**Crystals that contain copper: calculated Debye temperature, Poisson's ratio and minimum optical phonon frequency**

Each row of the table below is one of 8 crystals that contain copper. The columns give the Debye temperature, Poisson's ratio and minimum optical phonon frequency, which we calculated with LDA in SIESTA.

```
crystal	structure	elastic Debye temperature (K)	Poisson's ratio	min. optical phonon at Γ (cm⁻¹)
CuAg2Sn	Pmm2	247.91	0.366	76.68
TlCuTe2	I-42d	164.27	0.346	34.42
LiYCu4	F-43m	337.65	0.344	136.15
Al2Cu2TeS3	C2	342.23	0.332	67.28
CuIr	P4/mmm	313.72	0.367	180.20
CuPdO2	R-3m	399.21	0.377	152.98
In3CuP2Te2	P-4m2	240.43	0.319	41.44
Al2NiCu	P4/mmm	523.25	0.301	155.78
```

Of all the crystals, CuIr had the highest minimum optical phonon frequency (180.20 cm⁻¹), while TlCuTe2 had the lowest (34.42 cm⁻¹). When we sorted the crystals by Debye temperature, the minimum optical phonon frequency mostly rose along with it: where the Debye temperature was higher, the minimum optical phonon frequency was usually higher too. Not all crystals followed this. Compared with CuIr, Al2Cu2TeS3 had a higher Debye temperature, 342.23 K against 313.72 K, and still a lower minimum optical phonon frequency, 67.28 cm⁻¹ against 180.20 cm⁻¹. We split the table into two groups. The 3 crystals that contain tellurium had a mean minimum optical phonon frequency of 47.71 cm⁻¹, and the rest had a mean of 140.36 cm⁻¹. We compared LiYCu4 and Al2Cu2TeS3, which had nearly the same Debye temperature: 337.65 K and 342.23 K. Their minimum optical phonon frequency came out clearly different, at 136.15 cm⁻¹ and 67.28 cm⁻¹.